I ran r2SCAN calculations in VASP for 12 crystals that contain tin, and the table collects their band gap and effective electron mass. The crystal structures were relaxed with r2SCAN+rVV10 before these calculations. I took the mean atomic mass straight from the formula, not from the calculations.

```
crystal,structure,band gap (eV),electron mass (mₑ),mean atomic mass (u)
SiSnC2,P-6m2,0.684,0.34,42.7
Mg2ZnSn3O6,Pm,1.339,0.50,47.2
MgSnS2,P4/nmm,0.742,0.62,51.8
ZnSnO2,P4mm,1.784,0.50,54.0
Sn2OF2,C2/m,2.596,0.78,58.3
Ge3Sn5O8,P4mm,0.324,0.26,58.7
TaSn2BiO6,Pmm2,1.866,0.64,72.3
Ge5Sn3Se8,P1,0.976,0.24,84.4
GeSnSe2,Pmn2_1,0.785,0.32,87.3
PbSnS2,P3m1,0.925,0.54,97.5
Sn2TeSe,Pmn2_1,0.568,0.22,111.0
GeSnBi4Te8,C2/m,0.738,0.15,146.3
```

Band gap ranges from 0.324 eV for Ge3Sn5O8 up to 2.596 eV for Sn2OF2. As a rule, the larger the effective electron mass, the larger the band gap, although the trend is not strict. One case against the trend: for SiSnC2 the effective electron mass is 0.34 mₑ and the band gap is 0.684 eV, for Ge5Sn3Se8 the effective electron mass is 0.24 mₑ and the band gap is 0.976 eV. The larger effective electron mass here comes with the smaller band gap.